# Crystals that contain barium and their calculated net spin moments per atom

The table lists the net spin moments per atom of 9 crystals that contain barium, calculated with r2SCAN in VASP. Prior to these calculations, all structures were relaxed using PBEsol. The mean atomic mass requires no calculation beyond the formula and is given for reference.

| crystal | net moment per atom (μB) | mean atomic mass (u) |
|---|---|---|
| BaCoS2 (P4/nmm) | 0.423 | 65.1 |
| BaSrFe4P3Br3 (Amm2) | 1.007 | 65.1 |
| Ba2YbRuO6 (Fm-3m) | 0.300 | 64.5 |
| Ba2CuWO6 (I4/m) | 0.100 | 61.8 |
| BaNi2Bi2O8 (R-3) | 0.133 | 61.6 |
| Ba4TaNbRu2O12 (I4/mmm) | 0.118 | 60.9 |
| BaSrMnWO6 (F-43m) | 0.500 | 56.0 |
| Ba2VSbO6 (Fm-3m) | 0.200 | 54.3 |
| BaY2MnO5 (Immm) | 0.525 | 50.0 |

The largest net spin moment per atom in the table belongs to BaSrFe4P3Br3 (1.007 μB). The smallest belongs to Ba2CuWO6 (0.100 μB). The mean atomic mass and the net spin moment per atom of these crystals do not appear to be related in any systematic way.